The table below lists the mean nearest-neighbour distance and band gap of 10 crystals that contain silicon, calculated with GFN1-xTB in tblite. Unlike the other columns, the mean atomic mass comes from the chemical formula, not from the calculations.

| crystal | mean nearest-neighbour distance (Å) | band gap (eV) | mean atomic mass (u) |
|---|---|---|---|
| TaSi3Ge4 (Amm2) | 2.437 | 0.00 | 69 |
| Si6GeSn (Pm) | 2.429 | 0.00 | 45 |
| Si4Ge4SnC (R3m) | 2.357 | 0.00 | 53 |
| Si9GeC2 (P3m1) | 2.213 | 0.00 | 29 |
| Si3Ge2C3 (Cmm2) | 2.047 | 0.36 | 33 |
| SiGe2C2 (Cm) | 1.956 | 0.00 | 39 |
| Si5GeC6 (P31m) | 1.942 | 2.83 | 24 |
| SiC (zinc blende) | 1.942 | 1.93 | 20 |
| Si3N4 (I-43d) | 1.793 | 4.60 | 20 |
| Si2GeC5 (Cm) | 1.759 | 2.09 | 24 |

Where the mean nearest-neighbour distance is larger, the band gap is usually smaller. SiGe2C2 and Si3Ge2C3 break the rule: Si3Ge2C3 has a larger mean nearest-neighbour distance (2.047 Å against 1.956 Å) and still a larger band gap (0.36 eV against 0.00 eV). Compare SiGe2C2 and SiC: the mean nearest-neighbour distance is almost equal (1.956 Å against 1.942 Å), while the band gap is 0.00 eV against 1.93 eV.